Calculated ionisation energy, surface energy and electron affinity of films with (001) faces

The table lists the ionisation energy, surface energy and electron affinity of 8 films with (001) faces, calculated with PBEsol in VASP 6.6.1.

| crystal | crystal structure | film | ionisation energy (eV) | surface energy (J/m²) | electron affinity (eV) |
|---|---|---|---|---|---|
| WPbS4(001) | I4_1/a | 11.6 Å | 6.1 | 0.125 | 5.2 |
| Rb2CuBr2Cl2(001) | Cmce | 10.7 Å | 5.8 | 0.131 | 5.5 |
| RbF(001) | rock salt | 11.2 Å | 5.7 | 0.160 | 0.7 |
| PbS(001) | rock salt | 14.8 Å | 4.3 | 0.265 | 3.6 |
| MgSe(001) | rock salt | 13.6 Å | 5.3 | 0.415 | 3.5 |
| SrS(001) | rock salt | 17.9 Å | 4.6 | 0.439 | 2.3 |
| ScGaN2(001) | Fd-3m | 6.5 Å | 4.3 | 1.072 | 2.8 |
| AlN(001) | rock salt | 4.0 Å | 5.0 | 1.537 | 2.0 |

Across the table, the ionisation energy tends to be lower in crystals whose surface energy is higher. The tendency does not hold for AlN(001) and PbS(001). Although the surface energy of AlN(001), 1.537 J/m², is higher than that of PbS(001), 0.265 J/m², its ionisation energy of 5.0 eV is higher than the 4.3 eV of PbS(001). AlN(001) has the highest surface energy, 1.537 J/m², while WPbS4(001) has the lowest, 0.125 J/m².